**A look at minimum optical phonon frequency, density and maximum zone-centre phonon frequency without LO shift across crystals that contain cerium**

We calculated minimum optical phonon frequency, density and maximum zone-centre phonon frequency without LO shift for 11 crystals that contain cerium with PET-OMat-S, using UPET 0.3.1, and put the results in the table below.

| crystal | min. optical phonon at Γ (cm⁻¹) | density (g/cm³) | max. phonon at Γ, no LO shift (cm⁻¹) |
|---|---|---|---|
| Ba2CeCrS6 (P4/mmm) | −234.21 | 4.2 | 358.95 |
| Ce4Cu2AuPd (Pmmm) | −43.80 | 9.6 | 175.73 |
| CeAlSn (I4_1md) | −42.56 | 6.1 | 329.53 |
| LaCeAl2Sn2 (P-6m2) | −33.69 | 6.0 | 307.01 |
| Ce4Cu2AgAu (Pmmm) | −27.96 | 9.4 | 171.29 |
| CeCoRu (Imma) | 27.32 | 10.1 | 255.73 |
| Ce4CdCu2Au (Pmmm) | 28.69 | 9.2 | 171.89 |
| Ce2AsN (P3m1) | 32.47 | 5.8 | 321.35 |
| CePd2P2 (I4/mmm) | 75.86 | 8.1 | 400.45 |
| LaCeCo2Si2 (P4mm) | 103.92 | 6.5 | 358.81 |
| CeCdNi4 (F-43m) | 106.98 | 9.2 | 287.41 |

Of all the crystals listed, CePd2P2 comes out with the highest maximum zone-centre phonon frequency without LO shift, 400.45 cm⁻¹, while Ce4Cu2AgAu has the lowest, 171.29 cm⁻¹. Maximum zone-centre phonon frequency without LO shift and density mostly pull in opposite directions in this table. CePd2P2 and Ce2AsN don't follow the trend. The maximum zone-centre phonon frequency without LO shift of CePd2P2 is 400.45 cm⁻¹, that of Ce2AsN 321.35 cm⁻¹, yet CePd2P2 has the higher density: 8.1 g/cm³ against 5.8 g/cm³. Of the crystals listed, 3 contain copper. Their maximum zone-centre phonon frequency without LO shift averages 172.97 cm⁻¹, against 327.40 cm⁻¹ for the remaining ones. So the negative numbers in the table aren't real negative frequencies. They mark imaginary ones, which means this form of the structure isn't stable.